**Computed volume per atom and density of selected crystals of space group I4_1/amd**

We calculated the volume per atom and density of 9 crystals of space group I4_1/amd with r2SCAN in the unnamed plane-wave code, and the table summarizes the results. The mean atomic mass in the table is not a result of the calculations. It follows directly from the formula.

| crystal | mean atomic mass (u) | volume per atom (Å³) | density (g/cm³) |
|---|---|---|---|
| Ge | 72.63 | 18.7 | 6.5 |
| Se | 78.97 | 24.3 | 5.4 |
| Br | 79.90 | 30.1 | 4.4 |
| Zr | 91.22 | 23.4 | 6.5 |
| SnSe2 | 92.22 | 29.1 | 5.3 |
| As2Te | 92.48 | 24.3 | 6.3 |
| Sn | 118.71 | 27.6 | 7.1 |
| Bi2Te | 181.85 | 35.4 | 8.5 |
| Au | 196.97 | 19.1 | 17.1 |

The density ranges from 4.4 g/cm³ for Br to 17.1 g/cm³ for Au. Crystals with a higher density mostly have a higher mean atomic mass as well, though this is a tendency and not a strict rule.

Ge and SnSe2 go against this trend. Ge has the higher density of the two (6.5 g/cm³ against 5.3 g/cm³), yet its mean atomic mass (72.63 u) is lower than that of SnSe2 (92.22 u). SnSe2 has the heavier atoms, yet it is the less dense of the two. This is because its volume per atom is larger, 29.1 Å³ compared with 18.7 Å³ for Ge, which more than offsets the higher mass.